Here are 13 crystals that contain caesium, with their shear modulus, mean nearest-neighbour distance, elastic constant C44 and bulk modulus as calculated with PET-OMAD-S using UPET.

| crystal | structure | shear modulus (GPa) | mean nearest-neighbour distance (Å) | C44 (GPa) | bulk modulus (GPa) |
|---|---|---|---|---|---|
| Cs2GaTlCl6 | P4/mmm | 10.81 | 2.7869 | 7.75 | 26 |
| CsLaAsCl | R3m | 13.28 | 3.1087 | 12.47 | 27 |
| CsCaF3 | cubic perovskite | 29.90 | 2.4312 | 24.51 | 53 |
| CsSr2AsI2 | P-6m2 | 11.42 | 3.3357 | 15.45 | 21 |
| Cs2InAuBr6 | P4/mmm | 12.47 | 2.8998 | 8.86 | 30 |
| Cs2ScCuCl6 | P-3m1 | 7.30 | 2.7066 | 4.05 | 17 |
| CsLiSe | P4/nmm | 13.79 | 2.9494 | 13.54 | 20 |
| Cs2ScCuBr6 | P4/mmm | 12.16 | 2.7997 | 10.26 | 20 |
| Cs2InAuI6 | P4/mmm | 11.29 | 3.1269 | 8.96 | 24 |
| CsSnI3 | cubic perovskite | 6.93 | 3.3132 | 2.74 | 14 |
| Cs2HgSnTe4 | I-42m | 8.51 | 3.0358 | 6.55 | 15 |
| Cs4TiSe4 | P-43m | 6.23 | 2.9199 | 5.10 | 13 |
| Cs2GeSnCl6 | P4/mmm | 12.69 | 2.8599 | 7.67 | 27 |

Looking at bulk modulus alone, CsCaF3 leads with 53 GPa, and Cs4TiSe4 trails with 13 GPa. By and large, the higher the bulk modulus, the higher the shear modulus. Not every pair fits. With a bulk modulus of 26 GPa, Cs2GaTlCl6 is ahead of CsLiSe at 20 GPa, but its shear modulus of 10.81 GPa is lower than the 13.79 GPa of CsLiSe.